The basal-plane product of resistivity and mean free path, c-axis Drude plasma energy and degree of spin polarisation near the Fermi level of 9 crystals that contain cobalt are given in the table below. None of these values is measured: each was calculated with PBE in VASP.

| crystal | structure | basal-plane product of resistivity and mean free path (×10⁻¹⁶ Ω m²) | c-axis Drude plasma energy (eV) | degree of spin polarisation (%) |
|---|---|---|---|---|
| CoNi2Cu2 | I4/mmm | 6.45 | 5.112 | 72.10 |
| FeCo3 | P-3m1 | 6.97 | 5.564 | 64.56 |
| Fe2CoNi | P4mm | 6.81 | 5.528 | 58.59 |
| FeCo2 | I4/mmm | 5.90 | 5.635 | 55.35 |
| TiCoCuRu | P4mm | 10.31 | 4.399 | 54.44 |
| Al2CoNi | R3m | 8.49 | 5.079 | 47.09 |
| TlCo2S2 | I4/mmm | 11.45 | 1.803 | 29.12 |
| CoRhRu2 | P-6m2 | 4.93 | 5.053 | 3.40 |
| MnFe2Co | P3m1 | 4.91 | 4.650 | 3.15 |

The degree of spin polarisation near the Fermi level ranges from 3.15 % for MnFe2Co up to 72.10 % for CoNi2Cu2. There is a general tendency for the degree of spin polarisation near the Fermi level to be higher where the c-axis Drude plasma energy is higher. One exception concerns FeCo2 and CoNi2Cu2. The c-axis Drude plasma energy is higher for FeCo2 (5.635 eV) than for CoNi2Cu2 (5.112 eV), while the degree of spin polarisation near the Fermi level of FeCo2, at 55.35 %, is lower than that of CoNi2Cu2, at 72.10 %. Al2CoNi and CoRhRu2 have almost the same c-axis Drude plasma energy (5.079 eV and 5.053 eV), but their degree of spin polarisation near the Fermi level differs clearly, at 47.09 % and 3.40 %.